Below are calculated mean nearest-neighbour distance, maximum zone-centre phonon frequency without LO shift, density and formation energy for 8 crystals that contain lutetium. The values come from SevenNet-0 calculations run in SevenNet.

| crystal | structure | mean nearest-neighbour distance (Å) | max. phonon at Γ, no LO shift (cm⁻¹) | density (g/cm³) | formation energy (eV/atom) |
|---|---|---|---|---|---|
| LuTaSe4 | P-4m2 | 2.7506 | 225 | 8.0 | -0.977 |
| LuTiAl2O6 | P4/mmm | 1.9672 | 914 | 6.4 | -2.740 |
| LuZrHf2 | Pmm2 | 3.1730 | 116 | 10.8 | 0.060 |
| LuAlBi2O6 | P4/mmm | 2.1051 | 825 | 9.1 | -1.950 |
| Lu2MgO4 | I4/mmm | 1.9924 | 870 | 8.9 | -3.086 |
| LaLuAl2O6 | Imm2 | 1.9878 | 726 | 7.2 | -3.327 |
| LuTaS4 | P-4m2 | 2.6179 | 374 | 6.7 | -1.186 |
| LuTaO4 | P-4m2 | 2.0973 | 678 | 10.4 | -3.144 |

Mean nearest-neighbour distance and maximum zone-centre phonon frequency without LO shift mostly move in opposite directions in this set. Compare LuAlBi2O6 and LaLuAl2O6: mean nearest-neighbour distance 2.1051 Å and 1.9878 Å, maximum zone-centre phonon frequency without LO shift 825 cm⁻¹ and 726 cm⁻¹. Despite the larger mean nearest-neighbour distance, LuAlBi2O6 has the higher maximum zone-centre phonon frequency without LO shift. Replacing one element by the next one down its group lowers the maximum zone-centre phonon frequency without LO shift each time: LuTaO4 678 cm⁻¹, LuTaS4 374 cm⁻¹, LuTaSe4 225 cm⁻¹. LuTiAl2O6 has the highest maximum zone-centre phonon frequency without LO shift in the table (914 cm⁻¹), and LuZrHf2 has the lowest maximum zone-centre phonon frequency without LO shift (116 cm⁻¹).